### Density of states near the Fermi level and defect formation energy computed for point defects in crystals that contain titanium

Quantum ESPRESSO was used to calculate density of states near the Fermi level and defect formation energy at the PBE level for 13 point defects in crystals that contain titanium, and the table reports the values obtained.

```json
[
  {"crystal": "Ti", "crystal structure": "hcp", "defect": "B interstitial, cell of 37 atoms", "DOS within 0.4 eV of the Fermi level (states/eV per atom)": 1.20, "defect formation energy (eV)": -0.28},
  {"crystal": "Ti3TaN4", "crystal structure": "P-3m1", "defect": "Ta-on-Ti antisite (site 1 of 2), cell of 32 atoms", "DOS within 0.4 eV of the Fermi level (states/eV per atom)": 0.59, "defect formation energy (eV)": 0.72},
  {"crystal": "BaTi2As2O", "crystal structure": "P4/mmm", "defect": "As interstitial, cell of 25 atoms", "DOS within 0.4 eV of the Fermi level (states/eV per atom)": 0.48, "defect formation energy (eV)": 1.59},
  {"crystal": "Ti2GaAs3", "crystal structure": "P-6m2", "defect": "Ga vacancy, cell of 23 atoms", "DOS within 0.4 eV of the Fermi level (states/eV per atom)": 0.47, "defect formation energy (eV)": 0.24},
  {"crystal": "Ti5CN4", "crystal structure": "R-3m", "defect": "N vacancy (site 2 of 2), cell of 39 atoms", "DOS within 0.4 eV of the Fermi level (states/eV per atom)": 0.39, "defect formation energy (eV)": 2.47},
  {"crystal": "HfTi2NbN4", "crystal structure": "P3m1", "defect": "Hf-on-Ti antisite (site 2 of 2), cell of 32 atoms", "DOS within 0.4 eV of the Fermi level (states/eV per atom)": 0.39, "defect formation energy (eV)": -0.06},
  {"crystal": "TiAl6W", "crystal structure": "C2/m", "defect": "N interstitial, cell of 25 atoms", "DOS within 0.4 eV of the Fermi level (states/eV per atom)": 0.36, "defect formation energy (eV)": 0.28},
  {"crystal": "Hf3TiN4", "crystal structure": "Pm-3m", "defect": "Ti vacancy, cell of 31 atoms", "DOS within 0.4 eV of the Fermi level (states/eV per atom)": 0.36, "defect formation energy (eV)": 1.65},
  {"crystal": "TiMoN2", "crystal structure": "P-6m2", "defect": "Ti-on-Mo antisite, cell of 36 atoms", "DOS within 0.4 eV of the Fermi level (states/eV per atom)": 0.35, "defect formation energy (eV)": -2.36},
  {"crystal": "TiTaCN", "crystal structure": "P4/mmm", "defect": "Ta vacancy, cell of 31 atoms", "DOS within 0.4 eV of the Fermi level (states/eV per atom)": 0.35, "defect formation energy (eV)": 2.48},
  {"crystal": "Ti2CN", "crystal structure": "P4/mmm", "defect": "N-on-C antisite, cell of 32 atoms", "DOS within 0.4 eV of the Fermi level (states/eV per atom)": 0.32, "defect formation energy (eV)": -1.60},
  {"crystal": "Ba2YTi3O8", "crystal structure": "P4/mmm", "defect": "Ti vacancy (5-fold site), cell of 27 atoms", "DOS within 0.4 eV of the Fermi level (states/eV per atom)": 0.28, "defect formation energy (eV)": 1.88},
  {"crystal": "ZrTiC2", "crystal structure": "P4/mmm", "defect": "C vacancy (next to 2 Ti and 4 Zr), cell of 31 atoms", "DOS within 0.4 eV of the Fermi level (states/eV per atom)": 0.23, "defect formation energy (eV)": 0.85}
]
```

Of all entries, the Ta vacancy in TiTaCN has the highest defect formation energy, 2.48 eV, and the Ti-on-Mo antisite in TiMoN2 the lowest, −2.36 eV. Sorting the entries by defect formation energy does not produce any recognizable order in density of states near the Fermi level.

The defects are neutral. Their energies refer to atoms exchanged with the pure elements.